The table lists 9 films with (001) faces that contain oxygen. For each one it gives the minimum direct gap and electron affinity. All values were calculated with PBEsol in SIESTA. Before these calculations, the structures were relaxed with a different method, PBE.

| crystal | crystal structure | film | minimum direct gap (eV) | electron affinity (eV) |
|---|---|---|---|---|
| ZrHfO4(001) | P2_1 | 5.3 Å | 2.783 | 1.00 |
| SiGeO4(001) | P2_1/c | 9.4 Å | 2.472 | 4.56 |
| Al2O3(001) | C2/m | 11.0 Å | 2.646 | 4.06 |
| Li2CO3(001) | C2/c | 8.7 Å | 5.260 | 1.03 |
| TiSi2O6(001) | C2/c | 5.0 Å | 0.581 | 6.66 |
| HfGeO4(001) | I4_1/a | 8.0 Å | 3.614 | 3.99 |
| In2MoO6(001) | P4_2/mnm | 19.3 Å | 0.857 | 3.66 |
| MgWO4(001) | P2/c | 5.0 Å | 4.286 | 3.35 |
| Y2HfO5(001) | Cmcm | 10.9 Å | 3.707 | 0.72 |

- Crystals with a larger minimum direct gap tend to have a smaller electron affinity.
- The trend is not strict. For Al2O3(001) the minimum direct gap is 2.646 eV, for In2MoO6(001) it is 0.857 eV. So Al2O3(001) has the larger minimum direct gap. But the electron affinity of Al2O3(001) (4.06 eV) is larger than that of In2MoO6(001) (3.66 eV).
- Compare Li2CO3(001) with Y2HfO5(001) as well. The minimum direct gap is 5.260 eV for Li2CO3(001) and 3.707 eV for Y2HfO5(001). So Li2CO3(001) has the larger minimum direct gap. But the electron affinity of Li2CO3(001) (1.03 eV) is larger than that of Y2HfO5(001) (0.72 eV). This is a further exception.
- The minimum direct gap spans from 0.581 eV for TiSi2O6(001) to 5.260 eV for Li2CO3(001).